Shown below are 11 point defects in crystals that contain chromium with their outward shift of the neighbours and maximum atomic spin moment. All values were calculated with r2SCAN using VASP 6.6.1.

```
crystal   crystal structure                                             defect  mean outward shift of neighbours (Å)  max. spin moment of an atom (μB)
CrFeO3                  R-3                       Cr vacancy, cell of 39 atoms                                  0.16                             4.028
CaCrF4               I4/mcm                       Cr vacancy, cell of 23 atoms                                  0.33                             3.747
CrSiTe3                   –         Cr-on-Si antisite, sheet, cell of 30 atoms                                 −0.04                             3.327
Cr2NiO4              spinel                Cr-on-Ni antisite, cell of 28 atoms                                  0.02                             3.318
Cr2CdSe4             spinel                Cd-on-Cr antisite, cell of 28 atoms                                  0.18                             3.169
ZnCr2Se4             spinel                       Cr vacancy, cell of 27 atoms                                  0.04                             3.125
CrCuS2                  R3m                Cu-on-Cr antisite, cell of 28 atoms                                  0.03                             3.020
Cr2CoO4              spinel                        O vacancy, cell of 27 atoms                                 −0.06                             2.858
Ti3CrN4              P4/mmm  Cr-on-Ti antisite (site 2 of 2), cell of 32 atoms                                 −0.02                             2.693
CrSi2                P6_222                Cr-on-Si antisite, cell of 27 atoms                                  0.02                             2.671
CrO2               P4_2/mnm                        O vacancy, cell of 23 atoms                                  0.20                             2.498
```

The maximum atomic spin moment ranges from 2.498 μB for the O vacancy in CrO2 to 4.028 μB for the Cr vacancy in CrFeO3. No consistent pattern links the outward shift of the neighbours to the maximum atomic spin moment in these data.